The following table gives defect formation energy, maximum shift of a host atom and density of states near the Fermi level for 9 boron interstitials in crystals that contain nitrogen. Each value is a calculated one. The method is PBEsol, and the program is the unnamed code.

\begin{tabular}{lrrrrr}
\hline
crystal & crystal structure & defect & defect formation energy (eV) & max. shift of a host atom (Å) & DOS within 0.4 eV of the Fermi level (states/eV per atom) \\
\hline
TaN & WC type & B interstitial, −2.4\% biaxial strain in the (0001) plane, cell of 37 atoms & 6.1 & 0.1 & 0.202 \\
W2MoN3 & P-6m2 & B interstitial, +2\% biaxial strain in the (0001) plane, cell of 25 atoms & 1.3 & 1.6 & 0.393 \\
ZrTi2N3 & P-3m1 & B interstitial, cell of 25 atoms & 4.5 & 0.4 & 0.370 \\
AlTlNi6N2 & P4/mmm & B interstitial, cell of 41 atoms & 1.2 & 1.3 & 0.482 \\
Hf5C2N3 & R-3m & B interstitial, cell of 31 atoms & 3.4 & 0.5 & 0.238 \\
W3Mo2N5 & Cm & B interstitial, cell of 31 atoms & 3.0 & 0.8 & 0.405 \\
ZrN & I4/mmm & B interstitial, +1.6\% biaxial strain in the (001) plane, cell of 33 atoms & 3.4 & 1.5 & 0.295 \\
ZrHfCN & P4/mmm & B interstitial, cell of 33 atoms & 4.2 & 0.4 & 0.248 \\
Hf2Ta3NbN6 & P-6m2 & B interstitial, cell of 49 atoms & 3.8 & 1.5 & 0.279 \\
\hline
\end{tabular}

In most cases, a higher density of states near the Fermi level comes with a lower defect formation energy. The B interstitial in ZrTi2N3 and the B interstitial in Hf5C2N3 break the pattern. The density of states near the Fermi level is 0.370 states/eV per atom for the B interstitial in ZrTi2N3 and 0.238 states/eV per atom for the B interstitial in Hf5C2N3. The defect formation energy is 4.5 eV for the B interstitial in ZrTi2N3 and 3.4 eV for the B interstitial in Hf5C2N3, so that of the B interstitial in ZrTi2N3 is higher. In this table, the defect formation energy of the B interstitial in TaN is the highest, at 6.1 eV. That of the B interstitial in AlTlNi6N2 is the lowest, at 1.2 eV.